For 13 lithium-doped crystals, the table gives the change in volume per atom and distance to the site's neighbours calculated with PET-OMat-S+D3(BJ) in UPET.

```
crystal,crystal structure,defect,change in volume (%),mean distance to neighbours (Å)
BeO,P4_2/mnm,"Li-doped, cell of 32 atoms",2.115,1.8290
WSe2,P6_3/mmc,"Li-doped, cell of 54 atoms",-0.076,2.5589
NaLaO2,R-3m,"Li-doped, cell of 28 atoms",-0.974,2.5251
MgZn5Te3S3,Pm,"Li-doped, cell of 24 atoms",-0.974,2.5109
MgZnO2,P4/mmm,"Li-doped, −1.5% biaxial strain in the (001) plane, cell of 32 atoms",-0.414,2.1213
NaBr,rock salt,"Li-doped, cell of 32 atoms",-1.318,2.8329
Ge,diamond,"Li-doped, cell of 32 atoms",0.003,2.4133
SiC,zinc blende,"Li-doped, cell of 54 atoms",0.724,2.0553
ZnBe3O4,I-42m,"Li-doped, +0.5% biaxial strain in the (001) plane, cell of 40 atoms",1.879,1.8486
C,diamond,"Li-doped, cell of 54 atoms",1.405,1.8318
ZnCd3S4,P-43m,"Li-doped, cell of 32 atoms",0.215,2.3866
SiSn6O8,F-43m,"Li-doped, cell of 30 atoms",-1.649,1.8569
AlN,wurtzite,"Li-doped, cell of 72 atoms",0.553,2.0141
```

The table shows a tendency for a larger distance to the site's neighbours to go along with a smaller change in volume per atom. Li-doped WSe2 and Li-doped SiSn6O8 go against this tendency. The distance to the site's neighbours of Li-doped WSe2 is larger (2.5589 Å against 1.8569 Å), but its change in volume per atom is larger (−0.076 % against −1.649 %). For Li-doped C, distance to the site's neighbours is 1.8318 Å and change in volume per atom is 1.405 %. For Li-doped SiSn6O8, distance to the site's neighbours is nearly the same at 1.8569 Å, while change in volume per atom is clearly different at −1.649 %. The largest change in volume per atom in the table belongs to Li-doped BeO (2.115 %), the smallest to Li-doped SiSn6O8 (−1.649 %).